My calculations with PBEsol in VASP gave the distance to the site's neighbours, change in volume per atom, density of states near the Fermi level and substitution energy of the 12 sulfur-doped crystals shown in the table.

| crystal | crystal structure | defect | mean distance to neighbours (Å) | change in volume (%) | DOS within 0.4 eV of the Fermi level (states/eV per atom) | substitution energy (eV) |
|---|---|---|---|---|---|---|
| WP | I4_1md | S-doped, cell of 36 atoms | 2.453 | -0.03 | 0.511 | 0.9 |
| Zr4O | Pm-3m | S-doped, cell of 35 atoms | 2.441 | 3.08 | 0.824 | 3.0 |
| Zr2AlC | P6_3/mmc | S-doped, cell of 32 atoms | 2.422 | 1.38 | 0.411 | -1.0 |
| HfNbCN | P3m1 | S-doped, cell of 36 atoms | 2.394 | 2.54 | 0.228 | 2.4 |
| TlMo6Se8 | R-3 | S-doped, cell of 30 atoms | 2.374 | -0.66 | 0.530 | -0.5 |
| CaCuP | P6_3/mmc | S-doped, cell of 24 atoms | 2.346 | 0.18 | 0.316 | -0.1 |
| TaNb3N4 | P-6m2 | S-doped, cell of 32 atoms | 2.326 | 2.64 | 0.111 | 2.3 |
| WN | WC type | S-doped, cell of 36 atoms | 2.324 | 2.44 | 0.506 | 2.0 |
| Rb2SbCl6 | Fm-3m | S-doped, cell of 36 atoms | 2.313 | -0.40 | 0.198 | 1.7 |
| Ti8CN3 | Cmmm | S-doped, cell of 24 atoms | 2.249 | 4.36 | 0.545 | 2.1 |
| ReB2 | P6_3/mmc | S-doped, cell of 24 atoms | 2.016 | 3.03 | 0.164 | 2.9 |
| LaC2 | I4/mmm | S-doped, cell of 24 atoms | 1.707 | 1.57 | 0.314 | -1.0 |

There is a rough trend in the table. The crystals with a higher substitution energy usually also have a larger change in volume per atom. For S-doped Rb2SbCl6 and S-doped LaC2, the relation is reversed. The substitution energy of S-doped Rb2SbCl6 is higher (1.7 eV against -1.0 eV), but its change in volume per atom is smaller (-0.40 % against 1.57 %). S-doped WP and S-doped Zr2AlC also do not follow the pattern. With 0.9 eV, S-doped WP has the higher substitution energy of the two (S-doped Zr2AlC has -1.0 eV), but its change in volume per atom is smaller: -0.03 % for S-doped WP and 1.38 % for S-doped Zr2AlC. The change in volume per atom ranges from -0.66 % for S-doped TlMo6Se8 to 4.36 % for S-doped Ti8CN3. If I only take the 4 crystals that contain nitrogen, the mean change in volume per atom is 3.00 %. The other crystals give a mean of 1.02 %. The defect energies are for neutral defects, with atoms taken from or added to the pure elements.